# Lattice parameter a, minimum direct gap and Young's modulus of selected crystals of space group Cmmm that contain oxygen

For 6 crystals of space group Cmmm that contain oxygen, the lattice parameter a, minimum direct gap and Young's modulus given below were computed with the unnamed code at the r2SCAN+rVV10 level.

```
crystal    a (Å)  minimum direct gap (eV)  Young's modulus (GPa)
W2MoO9     7.371                      1.3                 295.54
ZrGe3O8    6.308                      2.7                 322.48
CaZr2PbO6  8.076                      3.4                 229.65
ZrSi3O8    5.992                      3.5                 410.61
SrCaZr2O6  8.022                      3.9                 245.09
Mg3ZnO4    5.951                      4.3                 287.42
```

In general, the lattice parameter a is smaller where the Young's modulus is higher, although the relation is not strict. A counterexample is given by ZrGe3O8 and Mg3ZnO4. With a Young's modulus of 322.48 GPa, ZrGe3O8 exceeds Mg3ZnO4 (287.42 GPa) in this respect, but its lattice parameter a, 6.308 Å, is larger than the 5.951 Å found for Mg3ZnO4. The highest Young's modulus in the table, 410.61 GPa, belongs to ZrSi3O8, and the lowest, 229.65 GPa, to CaZr2PbO6.